## Calculated volume per atom, density of states near the Fermi level, minimum optical phonon frequency and formation energy of crystals that contain tantalum

For each of 12 crystals that contain tantalum, the table gives volume per atom, density of states near the Fermi level, minimum optical phonon frequency and formation energy. Values are results of HSE06 calculations carried out with the unnamed plane-wave code.

| crystal | structure | volume per atom (Å³) | DOS within 0.2 eV of the Fermi level (states/eV per atom) | min. optical phonon at Γ (cm⁻¹) | formation energy (eV/atom) |
|---|---|---|---|---|---|
| Ta3MoN4 | P-6m2 | 10.5 | 0.31 | 161.0 | −1.03 |
| YTaN2 | P6_3/mmc | 11.9 | 0.02 | 99.8 | −1.56 |
| Ta3Pt | Pm-3n | 17.2 | 0.91 | 52.1 | −0.51 |
| Ti3TaGe2 | I4mm | 16.0 | 0.55 | 109.1 | −0.57 |
| TaW5Mo2 | I4/mmm | 15.9 | 0.34 | 131.0 | −0.06 |
| Hf2TaC3 | I4/mmm | 11.9 | 0.17 | 143.2 | −0.98 |
| BaNaTa2O6 | P4/mmm | 13.0 | 0.15 | 55.7 | −2.84 |
| Ta2Mo3 | I4/mmm | 16.3 | 0.44 | 84.1 | −0.22 |
| ZrTa3C4 | Pmmm | 11.4 | 0.27 | 89.3 | −0.83 |
| Ta2W3C5 | P-6m2 | 10.7 | 0.32 | 81.4 | −0.23 |
| Ti2TaW5 | I4/mmm | 16.0 | 0.92 | 121.1 | 0.04 |
| TaAl2N3O | Immm | 11.9 | 0.09 | −514.0 | −0.44 |

The highest minimum optical phonon frequency in the table belongs to Ta3MoN4 (161.0 cm⁻¹), the lowest to TaAl2N3O (−514.0 cm⁻¹). The volume per atom and the minimum optical phonon frequency show no consistent trend with respect to each other here. Splitting the table by whether the crystals contain nitrogen gives mean minimum optical phonon frequencies of −84.4 cm⁻¹ for those 3 crystals and 96.3 cm⁻¹ for the others. Following the usual convention, the table reports imaginary phonon frequencies as negative values. A structure with at least one such frequency is not stable in this form.